Listed below are the formation energy and maximum atomic spin moment of 8 crystals of space group P6_3/mmc that contain oxygen. All values were obtained from calculations with PBE in VASP.

| crystal | formation energy (eV/atom) | max. spin moment of an atom (μB) |
|---|---|---|
| In2Cu2O5 | -0.942 | 0.575 |
| Ba3LaRu2O9 | -2.204 | 0.975 |
| InCoO3 | -1.192 | 1.451 |
| KBa3Ru2O9 | -1.832 | 1.515 |
| Ba3NaRu2O9 | -1.883 | 1.547 |
| YVO3 | -2.874 | 1.675 |
| LaCrO3 | -2.541 | 2.879 |
| YMnO3 | -2.675 | 3.664 |

In this set, the maximum atomic spin moment is largest for YMnO3 and smallest for In2Cu2O5, with values of 3.664 μB and 0.575 μB. A higher formation energy tends to go with a smaller maximum atomic spin moment in this table. An exception is found in KBa3Ru2O9 and Ba3LaRu2O9: KBa3Ru2O9 has the higher formation energy of the two (-1.832 eV/atom against -2.204 eV/atom), yet its maximum atomic spin moment is larger than that of Ba3LaRu2O9 (1.515 μB against 0.975 μB).